# Computed distance to the site's neighbours and change in volume per atom, point defects in crystals that contain silicon

This table holds distance to the site's neighbours and change in volume per atom of 15 point defects in crystals that contain silicon, all worked out by calculation in MACE 0.3.16 with MACE-MPA-0.

```
crystal,crystal structure,defect,mean distance to neighbours (Å),change in volume (%)
Mg4SiSnO8,F-43m,6.25% P,2.130,5.39
Si3GeO8,P-4,"Al-doped, cell of 24 atoms",1.752,4.42
Ni2PtIrSi4,Pm,25% Ge,2.467,2.87
Ti3Co3Si2Ge,P-6,"Sb-doped, cell of 27 atoms",2.656,2.56
SiO2,I-42d,"Te-doped, cell of 24 atoms",1.982,2.17
SiCO4,C222_1,"Ge-doped, cell of 24 atoms",1.767,2.13
Si4GeSnN8,P1,"Ga-doped, cell of 28 atoms",1.993,1.30
W3Si4Ge2,C2/m,12.5% Ga,2.677,1.01
BaAlSi,P-6m2,12.5% Ga,2.503,1.00
Co3NiSi4,R3,"Cu-doped, cell of 32 atoms",2.553,0.52
PdIrSi2,Pmm2,8.33% Ga,2.720,0.49
ZrSiO4,I4_1/amd,"Ta-doped, cell of 48 atoms",2.139,-1.22
In2Si2O7,C2/m,"B-doped, cell of 44 atoms",1.504,-1.77
SiGe,R-3m,"C-doped, −1% biaxial strain in the (0001) plane, cell of 28 atoms",2.034,-2.42
Si2PbN4,I-42d,"Ga-doped, cell of 28 atoms",1.942,-3.93
```

The change in volume per atom and the distance to the site's neighbours appear unrelated across this table. The smallest distance to the site's neighbours is that of B-doped In2Si2O7, 1.504 Å. The largest is that of PdIrSi2 with 8.33% Ga, 2.720 Å.